# Point defects in crystals that contain carbon: defect formation energy and maximum shift of a host atom

For 12 point defects in crystals that contain carbon, defect formation energy and maximum shift of a host atom were calculated with MACE-MPA-0 using MACE. The results are given below.

```
crystal	crystal structure	defect	defect formation energy (eV)	max. shift of a host atom (Å)
Zr2CN	P4/mmm	Zr vacancy (next to 4 C and 2 N), cell of 31 atoms	6.237	0.08
Si5SnC6	P31m	Si vacancy (site 1 of 2), cell of 35 atoms	5.844	0.26
SiGe2Pb3C6	P31m	C-on-Ge antisite, cell of 36 atoms	3.321	0.45
TaNbC2	P-6m2	C vacancy (next to 2 Nb and 3 Ta), cell of 31 atoms	1.954	0.05
GeC	P3m1	C vacancy (site 3 of 5), cell of 29 atoms	1.390	0.10
ZnGeSeC	I2_12_12_1	Cu interstitial, cell of 33 atoms	1.202	0.15
SiC7	P-42m	H interstitial, +0.8% biaxial strain in the (001) plane, cell of 33 atoms	0.891	0.39
HfC	rock salt	H interstitial, cell of 33 atoms	0.783	0.08
Ge3C	R3m	C vacancy, cell of 27 atoms	0.083	1.56
Ta2AlC	P6_3/mmc	H interstitial, cell of 33 atoms	0.032	0.09
Si4Ge3C	Amm2	Ge-on-Si antisite (next to 4 Ge), cell of 32 atoms	-0.037	0.05
Al3InC3	P-6m2	Al interstitial, cell of 29 atoms	-0.408	0.25
```

In this table, maximum shift of a host atom and defect formation energy appear unrelated. The defect formation energy ranges from −0.408 eV for the Al interstitial in Al3InC3 to 6.237 eV for the Zr vacancy in Zr2CN.

All defects considered are neutral. Their energies are given for atoms exchanged with the pure elements.